For 6 point defects in crystals that contain yttrium, the table gives the change in volume per atom, substitution energy and distance to the site's neighbours, as calculated with PET-MAD-S 1.6+D3(BJ) in UPET 0.3.1.

```
crystal       crystal structure                      defect  change in volume (%)  substitution energy (eV)  mean distance to neighbours (Å)
Y2ScInN4                    R3m  Al-doped, cell of 32 atoms                -2.039                     -1.75                             2.21
Y3Al2GaIn2N8                 Cm  Zr-doped, cell of 32 atoms                -1.815                     -0.65                             2.23
YNbO4                      P2/c  Sc-doped, cell of 24 atoms                -2.548                      0.99                             2.27
Y2ScGaN4                   R-3m  Ca-doped, cell of 32 atoms                -0.310                      1.94                             2.41
YAlO3                      Imma  La-doped, cell of 40 atoms                 0.966                      0.27                             2.43
YScPt2Bi2                 P-4m2  Se-doped, cell of 24 atoms                -0.998                     -0.02                             2.76
```

Crystals with a larger change in volume per atom mostly have a larger distance to the site's neighbours as well. An exception: the change in volume per atom of Al-doped Y2ScInN4 is larger than that of Sc-doped YNbO4 (-2.039 % against -2.548 %), but its distance to the site's neighbours is smaller (2.21 Å against 2.27 Å). Se-doped YScPt2Bi2 has the largest distance to the site's neighbours in the table, 2.76 Å, and Al-doped Y2ScInN4 the smallest, 2.21 Å. Of the crystals, 3 contain nitrogen. Their mean distance to the site's neighbours is 2.28 Å, against 2.49 Å for the others.